The Fermi velocity and density of states near the Fermi level shown below were computed for 7 crystals that contain hafnium using PBE in GPAW 26.7.0.

| crystal | structure | mean Fermi velocity (×10⁵ m/s) | DOS within 0.2 eV of the Fermi level (states/eV per atom) |
|---|---|---|---|
| HfSe2 | fluorite | 5.242 | 0.290 |
| HfNbCN | R3m | 6.547 | 0.340 |
| Hf2TeN | Pmm2 | 3.660 | 0.481 |
| HfMoSi | P3m1 | 3.921 | 0.550 |
| HfMoC2 | R3m | 2.654 | 0.553 |
| HfVN2 | P4/mmm | 3.628 | 0.701 |
| HfRuN2 | P-6m2 | 2.665 | 0.715 |

Of all entries, HfRuN2 shows the highest density of states near the Fermi level and HfSe2 the lowest. A higher Fermi velocity generally goes along with a lower density of states near the Fermi level in this set. An example of an exception is provided by HfNbCN and HfSe2. The Fermi velocity is higher for HfNbCN (6.547 ×10⁵ m/s) than for HfSe2 (5.242 ×10⁵ m/s), but the density of states near the Fermi level is higher for HfNbCN, at 0.340 states/eV per atom against 0.290 states/eV per atom. A similar Fermi velocity does not guarantee a similar density of states near the Fermi level. For Hf2TeN and HfVN2, the Fermi velocities are 3.660 ×10⁵ m/s and 3.628 ×10⁵ m/s, while the densities of states near the Fermi level are 0.481 states/eV per atom and 0.701 states/eV per atom.